Computed values of linear thermal expansion coefficient at 300 K, minimum direct gap, entropy at 298 K and heat capacity at 300 K for crystals of space group I-42d

This entry records calculated linear thermal expansion coefficient at 300 K, minimum direct gap, entropy at 298 K and heat capacity at 300 K for 7 crystals of space group I-42d. All values were obtained with PBEsol as implemented in VASP.

```
crystal,linear thermal expansion at 300 K (×10⁻⁶/K),minimum direct gap (eV),entropy at 298 K (J/(K·mol of atoms)),isobaric heat capacity at 300 K (J/(K·mol of atoms))
ScInN2,3.12,2.312,20,19.2
GaAlP2,3.52,1.469,24,21.3
AlAgTe2,5.46,1.096,42,23.7
Be2TeSe,6.98,2.038,24,20.3
GaCuTe2,8.19,0.347,40,24.1
LiGaTe2,9.25,1.728,39,23.4
GeSe2,12.24,1.584,39,23.6
```

In most cases, a crystal with a larger minimum direct gap has a lower heat capacity at 300 K. The tendency does not hold for LiGaTe2 and GaAlP2. Although the minimum direct gap of LiGaTe2 is larger (1.728 eV, compared with 1.469 eV), its heat capacity at 300 K of 23.4 J/(K·mol of atoms) is higher than the 21.3 J/(K·mol of atoms) of GaAlP2. Taking the 3 crystals that contain gallium as a group gives a mean minimum direct gap of 1.181 eV, compared with 1.757 eV for the rest of the table.